**Calculated change in volume per atom and distance to the site's neighbours for point defects in crystals that contain copper**

We take 15 point defects in crystals that contain copper and compare their change in volume per atom and distance to the site's neighbours, calculated with MACE-MPA-0 using MACE.

<table>
<tr><th>crystal</th><th>crystal structure</th><th>defect</th><th>change in volume (%)</th><th>mean distance to neighbours (Å)</th></tr>
<tr><td>Cu3AsSe4</td><td>I-42m</td><td>Zn-doped, cell of 32 atoms</td><td>1.4</td><td>2.48</td></tr>
<tr><td>NaCuO2</td><td>C2/m</td><td>16.7% F</td><td>0.8</td><td>2.05</td></tr>
<tr><td>Cu2ZnSnS4</td><td>I-4</td><td>Y-doped, cell of 32 atoms</td><td>1.0</td><td>2.59</td></tr>
<tr><td>Cu</td><td>fcc</td><td>Mn-doped, cell of 27 atoms</td><td>0.8</td><td>2.59</td></tr>
<tr><td>Al3Cu2PtIr2</td><td>Cmm2</td><td>Mn-doped, cell of 32 atoms</td><td>-0.1</td><td>2.69</td></tr>
<tr><td>CuAu7</td><td>Fm-3m</td><td>3.57% Ni</td><td>-1.4</td><td>2.84</td></tr>
<tr><td>CuBiSeO</td><td>P4/nmm</td><td>Br-doped, cell of 32 atoms</td><td>2.0</td><td>3.15</td></tr>
<tr><td>CuAuSnBi</td><td>P3m1</td><td>In-doped, cell of 36 atoms</td><td>-0.2</td><td>2.89</td></tr>
<tr><td>Ti2CuAuSi4</td><td>P-4m2</td><td>Ta-doped, cell of 32 atoms</td><td>0.3</td><td>2.81</td></tr>
<tr><td>Ga2CuAsSe2</td><td>I-4m2</td><td>Cl-doped, cell of 30 atoms</td><td>1.1</td><td>2.81</td></tr>
<tr><td>LaInCu2O4</td><td>C2/m</td><td>Sn-doped, cell of 32 atoms</td><td>-0.6</td><td>2.15</td></tr>
<tr><td>MnAl2Cu</td><td>P4/mmm</td><td>Co-doped, cell of 32 atoms</td><td>-0.9</td><td>2.63</td></tr>
<tr><td>Ga2Cu</td><td>P4/mmm</td><td>6.25% Si</td><td>-0.9</td><td>2.66</td></tr>
<tr><td>Al3Cu5</td><td>C2/m</td><td>Mn-doped, cell of 24 atoms</td><td>0.7</td><td>2.66</td></tr>
<tr><td>LaCu2Ge2</td><td>I4/mmm</td><td>25% Si</td><td>-1.8</td><td>2.42</td></tr>
</table>

In this table, change in volume per atom and distance to the site's neighbours show no clear relation.